## Calculated minimum direct gaps of crystals that contain oxygen

We calculated the minimum direct gaps of 12 crystals that contain oxygen with r2SCAN+rVV10 in VASP and give the results in the table. Before these calculations, the structures had been relaxed with rev-vdW-DF2. The mean atomic mass is not a calculated result. It follows directly from the formula.

| crystal | minimum direct gap (eV) | mean atomic mass (u) |
|---|---|---|
| PbO (Pmn2_1) | 2.1 | 112 |
| HfSnO3 (R-3) | 3.6 | 69 |
| Zn2Ge3Pb3O8 (P4mm) | 0.7 | 69 |
| SnO (wurtzite) | 1.5 | 67 |
| MgPbO2 (P4mm) | 2.7 | 66 |
| Lu2Ge2O5 (P-3m1) | 1.0 | 64 |
| Sb2O3 (Pccn) | 2.2 | 58 |
| GeSnO2 (Cmc2_1) | 2.4 | 56 |
| WMo3O8 (P-6m2) | 1.5 | 50 |
| ZrZnGe2O5 (P3m1) | 0.5 | 42 |
| Ga2Ge2O5 (P-3m1) | 1.2 | 41 |
| MoO3 (P2_1/m) | 3.0 | 36 |

- The minimum direct gap ranges from 0.5 eV for ZrZnGe2O5 up to 3.6 eV for HfSnO3.
- The mean atomic masses do not follow the minimum direct gaps in any clear way in these data.
- The 5 crystals that contain germanium have a mean minimum direct gap of 1.2 eV, the others one of 2.4 eV.